A table of crystals that contain lanthanum with their density and volume per atom

Calculations with r2SCAN in the unnamed code give the density and volume per atom for the 11 crystals that contain lanthanum in the table below.

| crystal | density (g/cm³) | volume per atom (Å³) |
|---|---|---|
| LaTe (rock salt) | 6.5 | 34.2 |
| La7Pd3 (P6_3mc) | 7.0 | 30.8 |
| LaInAs (I4_1md) | 6.5 | 27.9 |
| LaAl2 (P6/mmm) | 4.3 | 24.6 |
| LaYAl6 (P-6m2) | 3.8 | 21.0 |
| LaYO3 (R32) | 5.7 | 16.0 |
| LaLuY2O6 (P3m1) | 7.0 | 14.0 |
| NaSrLaTeO6 (F-43m) | 6.0 | 13.1 |
| La2Y2Al2O9 (P3m1) | 5.5 | 13.0 |
| LaNbAlPbO6 (F-43m) | 7.7 | 12.1 |
| KLaCr2O6 (P4/mmm) | 5.6 | 11.2 |

Of all the crystals in the table, LaNbAlPbO6 has the highest density, 7.7 g/cm³, and LaYAl6 the lowest, 3.8 g/cm³. For these crystals, the volume per atom does not rise or fall in any regular way with the density. Density follows from two numbers: the mean atomic mass and the volume per atom. Their ratio, in u per Å³, times 1.6605 is the density in g/cm³. The 4 crystals that contain aluminium have a mean density of 5.3 g/cm³, the others one of 6.3 g/cm³.